**Calculated volume per atom and density for a set of crystals of space group Pm-3m that contain indium**

Gathered in the table are 11 crystals of space group Pm-3m that contain indium, together with their volume per atom and density as calculated with SevenNet 0.13.0 using SevenNet-l3i5. The mean atomic mass given in the table is not a calculated result but follows directly from the chemical formula.

| crystal | mean atomic mass (u) | volume per atom (Å³) | density (g/cm³) |
|---|---|---|---|
| Lu3InN | 131 | 20.584 | 10.547 |
| InFe3C | 59 | 11.535 | 8.475 |
| TiIn3N4 | 56 | 12.093 | 7.695 |
| La3InO | 110 | 26.752 | 6.797 |
| Cr3InN4 | 41 | 10.163 | 6.675 |
| La3InN | 109 | 27.196 | 6.662 |
| MnIn4Ni8Re3 | 96 | 14.140 | 11.321 |
| Mn3In4Ni8Re | 80 | 13.924 | 9.539 |
| In | 115 | 29.433 | 6.478 |
| Mn3InC | 58 | 12.306 | 7.871 |
| AlIn3N4 | 53 | 12.141 | 7.308 |

Of the crystals in the table, In has the largest volume per atom, at 29.433 Å³, while Cr3InN4 has the smallest, at 10.163 Å³. The data suggest that the mean atomic mass is generally higher in crystals whose volume per atom is larger. One pair that goes against it is La3InN and Lu3InN. Although La3InN has the larger volume per atom, 27.196 Å³ compared with 20.584 Å³, its mean atomic mass of 109 u is lower than the 131 u of Lu3InN.